We calculated the gap between filled and empty levels and maximum atomic spin moment of 13 bismuth-doped crystals with HSE06 in the unnamed code and list the results below. Geometries come from a separate, earlier relaxation with r2SCAN.

| crystal | crystal structure | defect | gap between filled and empty levels (eV) | max. spin moment of an atom (μB) |
|---|---|---|---|---|
| BeSiN2 | Pna2_1 | Bi-doped, cell of 64 atoms | 1.394 | 0.20 |
| ZnAg2I4 | Pmn2_1 | Bi-doped, cell of 28 atoms | 1.392 | 0.45 |
| Li2TiF6 | P4_2/mnm | Bi-doped, cell of 36 atoms | 1.256 | 0.15 |
| Mg2HfGeO6 | R3 | Bi-doped, cell of 40 atoms | 1.252 | 0.19 |
| Ge2SnO6 | C2/c | Bi-doped, cell of 36 atoms | 1.064 | 0.19 |
| GeS2 | Fdd2 | Bi-doped, cell of 36 atoms | 0.991 | 0.24 |
| Sn2O3 | – | Bi-doped, sheet, cell of 30 atoms | 0.435 | 0.11 |
| CdSnO3 | R-3 | Bi-doped, cell of 40 atoms | 0.255 | 0.16 |
| Sc2S3 | Fddd | Bi-doped, cell of 40 atoms | 0.000 | 0.35 |
| CaWO4 | I4_1/a | Bi-doped, cell of 48 atoms | 0.000 | 0.19 |
| Ba3In2SeO5 | P4/mmm | Bi-doped, cell of 44 atoms | 0.000 | 0.58 |
| BeSe | zinc blende | Bi-doped, cell of 54 atoms | 0.000 | 0.18 |
| Mg2Cd3Se5 | I-4m2 | Bi-doped, cell of 50 atoms | 0.000 | 0.31 |

The gap between filled and empty levels is 1.394 eV for Bi-doped BeSiN2 and 1.392 eV for Bi-doped ZnAg2I4, nearly equal, whereas the maximum atomic spin moment is clearly different at 0.20 μB and 0.45 μB respectively. Between the gap between filled and empty levels and the maximum atomic spin moment of these crystals there is no clear connection. Of the crystals listed, 3 contain selenium. Their gap between filled and empty levels averages 0.000 eV, that of the others 0.804 eV.